# Table of densities of states near the Fermi level for crystals that contain silicon

This table contains calculated values of densities of states near the Fermi level for 10 crystals that contain silicon. The calculations used LDA and were carried out in SIESTA. Structures used in these calculations had been relaxed with r2SCAN. Unlike the other quantities, the mean atomic mass requires no calculation of the crystal. It is fixed by the formula.

```
crystal            DOS within 0.2 eV of the Fermi level (states/eV per atom)  mean atomic mass (u)
Ta6SiGe (Pm-3)                                                          1.09                   148
HfSi (Pnma)                                                             0.23                   103
CoPtSiGe (Pmc2_1)                                                       0.26                    89
TaSi2 (Cmcm)                                                            0.41                    79
CoPtSi2 (Pmc2_1)                                                        0.24                    78
TiTaSi4 (Amm2)                                                          0.45                    57
Ti3PtSi4 (Pm)                                                           0.63                    56
Ti3TaSi4 (Pmm2)                                                         0.48                    55
NbSi2 (P6_422)                                                          0.38                    50
Si5C3 (Cmm2)                                                            0.36                    22
```

Sorting the entries by mean atomic mass does not produce any recognizable order in density of states near the Fermi level. Of the crystals in the table, 4 contain tantalum. Their mean density of states near the Fermi level is 0.61 states/eV per atom, compared with 0.35 states/eV per atom for the others.